## Density of states near the Fermi level and maximum shift of a host atom of point defects in crystals that contain aluminium

The table lists the density of states near the Fermi level and maximum shift of a host atom of 13 point defects in crystals that contain aluminium, calculated with PBEsol in VASP.

| crystal | crystal structure | defect | DOS within 0.4 eV of the Fermi level (states/eV per atom) | max. shift of a host atom (Å) |
|---|---|---|---|---|
| Al5Mo | P6_322 | Mo vacancy, cell of 47 atoms | 0.2 | 0.06 |
| AlRe2B2 | Cmmm | B vacancy, cell of 24 atoms | 0.3 | 0.11 |
| HfAl3 | I4/mmm | Al-on-Hf antisite, cell of 32 atoms | 0.3 | 0.06 |
| SrAl4 | I4/mmm | Al vacancy (5-fold site), cell of 44 atoms | 0.3 | 0.29 |
| Al2PtRh | P4/mmm | Pt vacancy, −2.25% biaxial strain in the (001) plane, cell of 31 atoms | 0.4 | 0.08 |
| Al2NiRu | P4/mmm | Ni-on-Al antisite, cell of 32 atoms | 0.5 | 0.08 |
| TiAl2Mo3C2 | P3m1 | Al-on-Mo antisite (site 2 of 3), cell of 32 atoms | 0.5 | 0.06 |
| TiTaAl4 | Imma | Al vacancy (site 1 of 4), cell of 23 atoms | 0.5 | 0.14 |
| ZrAl2 | P6_3/mmc | Al vacancy (site 1 of 2), cell of 35 atoms | 0.5 | 0.28 |
| Al3CuIrMo3 | P3m1 | Ir-on-Cu antisite, cell of 32 atoms | 0.6 | 0.11 |
| AlCoCu | P3m1 | Co vacancy, cell of 26 atoms | 0.8 | 0.15 |
| AlFe3H | Pm-3m | Al-on-Fe antisite, cell of 40 atoms | 0.8 | 0.16 |
| Zr6AlSn | Pm-3 | Sn vacancy, cell of 31 atoms | 1.2 | 0.02 |

The maximum shift of a host atom is largest for the Al vacancy in SrAl4 and smallest for the Sn vacancy in Zr6AlSn. We find no clear link between the density of states near the Fermi level and the maximum shift of a host atom in this set.